## The minimum direct gap, ionisation energy and electron affinity of films that contain gallium

Calculations with LAK in VASP 6.6.1 gave the minimum direct gap, ionisation energy and electron affinity of 13 films that contain gallium. These values are collected in the table. The structures used here come from an earlier relaxation with PBEsol.

| crystal | crystal structure | film | minimum direct gap (eV) | ionisation energy (eV) | electron affinity (eV) |
|---|---|---|---|---|---|
| SrLaGaO4(100) | I4mm | 3.8 Å | 3.43 | 4.838 | 1.55 |
| AlGaPN(11-20) | P3m1 | 3.5 Å | 3.00 | 5.881 | 2.89 |
| AlGaO3(11-20) | R3c | 9.8 Å | 2.90 | 7.441 | 4.54 |
| GaAlN2(11-20) | P3m1 | 9.4 Å | 2.90 | 6.084 | 3.19 |
| Ga2Se3(010) | Cc | 17.5 Å | 2.01 | 5.660 | 3.82 |
| AlGaSbAs(11-20) | P3m1 | 4.2 Å | 1.90 | 5.510 | 3.61 |
| Al2GaInP4(010) | Cm | 9.8 Å | 1.84 | 5.902 | 4.26 |
| GaInAs2(100) | Pmn2_1 | 8.3 Å | 1.57 | 5.243 | 3.68 |
| Sc2GaN3(10-10) | P-3m1 | 10.8 Å | 1.51 | 4.468 | 3.12 |
| GaIn4As2P3(11-20) | R3m | 6.2 Å | 1.06 | 5.398 | 4.51 |
| Ga5As4P(11-20) | R3m | 6.0 Å | 0.90 | 5.333 | 4.71 |
| GaIn4SbAs4(11-20) | R3m | 6.5 Å | 0.85 | 5.044 | 4.41 |
| Al2GaInSb4(010) | Cm | 6.6 Å | 0.46 | 4.864 | 4.63 |

For Ga5As4P(11-20), the electron affinity is 4.71 eV. No other crystal here reaches that. At the other end stands SrLaGaO4(100), with 1.55 eV. Crystals with a larger minimum direct gap mostly have a smaller electron affinity. AlGaO3(11-20) and Sc2GaN3(10-10) break the tendency. With 2.90 eV, the minimum direct gap of AlGaO3(11-20) is larger than the 1.51 eV of Sc2GaN3(10-10). Its electron affinity, 4.54 eV, is larger than the 3.12 eV of Sc2GaN3(10-10). The crystals that contain nitrogen number 3. They have a mean electron affinity of 3.07 eV. For the rest it is 3.97 eV.